Here we look at 6 crystals that contain sodium. For each one the table gives band gap, minimum optical phonon frequency and volume per atom, calculated with LDA using SIESTA 5.4.2.

| crystal | structure | band gap (eV) | min. optical phonon at Γ (cm⁻¹) | volume per atom (Å³) |
|---|---|---|---|---|
| NaLiBr2 | P4/mmm | 4.540 | 60.01 | 22.013 |
| NaN3 | R-3m | 3.601 | 140.65 | 13.418 |
| Na2O | antifluorite | 2.135 | 255.39 | 13.309 |
| CsNa2As | Heusler | 0.651 | 64.91 | 26.771 |
| NaAs3 | R-3m | 0.000 | -95.31 | 31.747 |
| Na2InPb | F-43m | 0.000 | 76.77 | 25.561 |

Compare the columns for band gap and volume per atom. Where the band gap is larger, the volume per atom is mostly smaller. The tendency does not hold everywhere. Take NaLiBr2 and Na2O. The band gap of NaLiBr2 is 4.540 eV and that of Na2O is 2.135 eV, so NaLiBr2 has the larger band gap. Even so, the volume per atom of NaLiBr2 is larger than that of Na2O, 22.013 Å³ compared with 13.309 Å³.

Read the negative entries with care. Each one marks an imaginary frequency, so the structure, as given, is not stable.